Here are Debye temperature, Young's modulus and minimum optical phonon frequency for 17 crystals that contain titanium. None of these are measured. They were calculated with SevenNet-0 in SevenNet. Unlike the other columns, the mean atomic mass is not computed. The formula gives it.

\begin{tabular}{lrrrrr}
\hline
crystal & structure & elastic Debye temperature (K) & mean atomic mass (u) & Young's modulus (GPa) & min. optical phonon at Γ (cm⁻¹) \\
\hline
TiAl & P4/mmm & 337.46 & 37 & 68.8 & 210.7 \\
Gd3TiC & Pm-3m & 237.08 & 106 & 79.2 & 70.8 \\
HfTi3Mn4 & Fmmm & 292.83 & 68 & 98.6 & 65.9 \\
TiV2CN2 & P-6m2 & 446.18 & 32 & 123.0 & 40.3 \\
TiMoSi2Ge2 & F222 & 361.88 & 58 & 123.5 & 90.0 \\
Ti3NbMn4 & Fmmm & 411.75 & 57 & 163.8 & 95.0 \\
HfTi2MoO8 & C2/m & 528.33 & 42 & 202.1 & -132.0 \\
Ca2TiMnO6 & Fm-3m & 658.56 & 28 & 206.9 & -193.8 \\
Ba2TiTaO6 & P4/mmm & 471.96 & 60 & 214.0 & 88.5 \\
MgTiO3 & R-3c & 729.75 & 24 & 228.1 & -238.9 \\
ZrTiCrN3 & I4mm & 573.42 & 39 & 234.1 & 112.9 \\
Ti3CrN4 & C2/m & 678.74 & 31 & 269.6 & 81.8 \\
ZrHfTiN3 & I4mm & 525.65 & 60 & 292.4 & 102.1 \\
HfTiN2 & Pmmn & 507.45 & 64 & 294.3 & 91.5 \\
HfTiN2 & P4/mmm & 517.29 & 64 & 304.1 & 113.0 \\
HfTi6N7 & C2/m & 679.22 & 40 & 337.5 & 112.9 \\
TiSiO4 & Cmmm & 900.61 & 23 & 343.7 & 163.4 \\
\hline
\end{tabular}

The highest Debye temperature in the table belongs to TiSiO4. The lowest belongs to Gd3TiC. Young's modulus and Debye temperature tend to go together. Where the Young's modulus is higher, the Debye temperature is usually higher too. Compare HfTiN2 (Pmmn) with Ca2TiMnO6. HfTiN2 (Pmmn) has the higher Young's modulus: 294.3 GPa against 206.9 GPa. Its Debye temperature is lower, though: 507.45 K against 658.56 K. Split the table in two. The 5 crystals that contain oxygen have a mean Debye temperature of 657.84 K. The rest have a mean of 464.08 K.

In this table, imaginary phonon frequencies are written as negative numbers. If any are present, the structure is not stable in this form. Calculations of this kind leave one question open: can all these crystals be made? Some exist only on paper.